The 14 point defects in crystals that contain gallium in this table are compared by change in volume per atom and maximum gap near the Fermi level. The calculations used PBEsol and were run in VASP 6.6.1.

\begin{tabular}{lrrrr}
\hline
crystal & crystal structure & defect & change in volume (\%) & max. gap near the Fermi level (eV) \\
\hline
GaN & wurtzite & O-doped, cell of 36 atoms & 1.24 & 1.6 \\
AlGa5As2P4 & P3m1 & 5\% Zn & -0.16 & 1.0 \\
Al2GaInN4 & Pm & 12.5\% Ge & 1.31 & 1.6 \\
Ga5As3P2 & R3m & Cd-doped, cell of 30 atoms & 1.15 & 0.7 \\
Ga2InN3 & R3 & As-doped, cell of 24 atoms & 5.86 & 0.6 \\
Al5GaN6 & P31m & 5.56\% C & 0.99 & 3.2 \\
GaP & wurtzite & 12.5\% Cd & 2.42 & 1.1 \\
Al2Ga2SbAs3 & Fmm2 & Cd-doped, cell of 32 atoms & 0.93 & 0.5 \\
Ga5InAs3P3 & Cm & 11.1\% S & 0.68 & 0.5 \\
GaAl3N4 & Pm & Si-doped, cell of 32 atoms & 0.48 & 3.4 \\
GaIn3O6 & R3 & Pb-doped, cell of 40 atoms & 1.33 & 0.7 \\
Al3GaSb4 & R3m & 8.33\% Zn & -0.49 & 0.5 \\
AlGaInN3 & P3m1 & 5.56\% C & 0.57 & 0.8 \\
GaInAsP & Cm & 11.1\% Se & 0.86 & 0.3 \\
\hline
\end{tabular}

The table shows no clear relation between maximum gap near the Fermi level and change in volume per atom. Among the 6 crystals that contain nitrogen, the maximum gap near the Fermi level averages 1.9 eV, and among the others it averages 0.7 eV. Si-doped GaAl3N4 has the largest maximum gap near the Fermi level in the table (3.4 eV). The smallest maximum gap near the Fermi level is found for GaInAsP with 11.1% Se (0.3 eV).